# Effective electron mass and effective hole mass for a set of crystals that contain oxygen

SIESTA 5.4.2 was used to compute the effective electron mass and effective hole mass of 10 crystals that contain oxygen with PBE+U. The table collects the results. These calculations start from structures that were already relaxed with PBE. The mean atomic mass is bookkeeping. It follows from the formula of each crystal.

```
crystal,electron mass (mₑ),hole mass (mₑ),mean atomic mass (u)
TiWO5 (Cc),1.32,3.3,44.5
Zr2HfSiO8 (Cmm2),0.97,2.1,43.1
Li2NbVO6 (R-3),0.60,2.0,25.4
HfTi2GeO8 (Imm2),0.80,1.9,39.6
TiSiN2O (Cm),2.01,1.5,24.0
Sr2CaHf2O7 (I4mm),0.51,1.4,57.0
Sr2CaTi2O7 (I4mm),0.70,1.3,35.3
ZrSnPb2O6 (Pmm2),0.46,0.7,72.0
ZrTi2Pb3O9 (Cmm2),0.35,0.6,63.5
HfTiPb2O6 (P4mm),0.32,0.6,73.7
```

The effective electron mass and the effective hole mass tend to rise together. Where the effective electron mass is larger, the effective hole mass is usually larger too. TiSiN2O and Zr2HfSiO8 go against the trend. The effective electron mass is 2.01 mₑ for TiSiN2O and 0.97 mₑ for Zr2HfSiO8. But the effective hole mass is 1.5 mₑ for TiSiN2O and 2.1 mₑ for Zr2HfSiO8, so it is smaller for TiSiN2O. TiSiN2O has the largest effective electron mass in the table, at 2.01 mₑ. HfTiPb2O6 has the smallest, at 0.32 mₑ. 3 crystals in the table contain lead. Their mean effective electron mass is 0.38 mₑ. For the rest, it is 0.99 mₑ.